Calculated values: minimum optical phonon frequency, maximum zone-centre phonon frequency without LO shift and density of crystals of space group P3m1

This table gives calculated minimum optical phonon frequency, maximum zone-centre phonon frequency without LO shift and density for 11 crystals of space group P3m1. The calculations used PBEsol and were run in the unnamed plane-wave code.

```
crystal	min. optical phonon at Γ (cm⁻¹)	max. phonon at Γ, no LO shift (cm⁻¹)	density (g/cm³)
Al3CoRh	184	384.06	5.65
Si5Ge	82	497.28	2.89
RbGaSbH	72	1560.65	4.50
Si7Ge5	48	482.38	3.68
AlIn2P2N	44	502.56	4.59
Al5GaAs3N3	43	704.75	4.11
Pb3TeSeS	43	189.05	8.20
Ga4Sb3As	36	245.57	5.52
Zn4TeSe2S	36	314.61	5.25
Cd3TeSe2	27	187.94	5.73
Zn5CdTe5S	23	305.84	5.61
```

Crystals with a higher density generally have a lower maximum zone-centre phonon frequency without LO shift. Against this tendency, the maximum zone-centre phonon frequency without LO shift of RbGaSbH is higher than that of Si5Ge, 1560.65 cm⁻¹ as opposed to 497.28 cm⁻¹, even though RbGaSbH has the higher density of the two (4.50 g/cm³ as opposed to 2.89 g/cm³).

Whether every one of these crystals can actually be made is not settled by such calculations. Some are known only on paper.